This table collects calculated values of change in volume per atom and distance to the site's neighbours for 11 point defects in crystals that contain nickel. The calculations used HSE06 as implemented in the unnamed code.

```
crystal    crystal structure                      defect  change in volume (%)  mean distance to neighbours (Å)
NbAl5Ni2              I4/mmm  Fe-doped, cell of 32 atoms                 -0.37                           2.5413
NiSi2               fluorite  Hf-doped, cell of 24 atoms                  5.77                           2.6119
Hf2Ni2Si3               Cmcm  Ge-doped, cell of 28 atoms                  0.61                           2.3650
ZrNi2Si2              I4/mmm  Ti-doped, cell of 25 atoms                 -1.14                           2.9490
AlNi               CsCl type                    3.12% Hf                  1.32                           2.5554
V3Ni                   Pm-3n  Nb-doped, cell of 32 atoms                  1.37                           2.7337
MgGa3Ni4                R-3m  Si-doped, cell of 32 atoms                 -0.39                           2.3677
NiSi                   P2_13  Sn-doped, cell of 32 atoms                  2.91                           2.5516
CaNiGe                P4/nmm  In-doped, cell of 24 atoms                  2.52                           2.6898
AlNi3             Cu3Au type  Fe-doped, cell of 32 atoms                  0.59                           2.5287
Ni2Si3              P6_3/mmc  Al-doped, cell of 30 atoms                  2.37                           2.5048
```

In these data, the distance to the site's neighbours and the change in volume per atom appear unrelated. The distance to the site's neighbours hardly separates Fe-doped NbAl5Ni2 (2.5413 Å) from Sn-doped NiSi (2.5516 Å). The change in volume per atom does, with -0.37 % against 2.91 %.